A survey of change in volume per atom and distance to the site's neighbours in point defects in crystals that contain selenium

For 11 point defects in crystals that contain selenium, the change in volume per atom and distance to the site's neighbours were calculated with MACE-MPA-0+D3(BJ), using MACE. The results are collected in the table that follows.

```
crystal     crystal structure                                                                defect  change in volume (%)  mean distance to neighbours (Å)
Sb4Te3Se3                  P1                                            As-doped, cell of 30 atoms                -1.675                           2.9467
PtSnSe3S                   Pm                                                              12.5% Al                -1.393                           2.5490
Hf2SeS3                  P3m1  Sc-doped, −1.5% biaxial strain in the (0001) plane, cell of 24 atoms                -1.375                           2.5478
Cd5SeS4                    Cm                                            Mn-doped, cell of 30 atoms                -1.078                           2.4567
TiSn2SeS5                P3m1                                            As-doped, cell of 36 atoms                -1.005                           2.6549
W4Se3S5                    Pm                                                                 25% V                -0.569                           2.3997
Mo4Se7S                  P3m1                                            As-doped, cell of 36 atoms                -0.402                           2.5395
W3MoSe8                 P-6m2                                            Sb-doped, cell of 36 atoms                 0.230                           2.7404
GaIn3TeSe3               P3m1                                                                25% Ge                 0.320                           2.5925
FeSe2                    Pnnm                                            Mn-doped, cell of 24 atoms                 1.708                           2.3802
BaScCuSe3                Cmcm                                                                25% Pb                 4.997                           2.8274
```

The largest distance to the site's neighbours in the table belongs to As-doped Sb4Te3Se3 (2.9467 Å), the smallest to Mn-doped FeSe2 (2.3802 Å). Knowing the distance to the site's neighbours of one of these crystals says little about its change in volume per atom.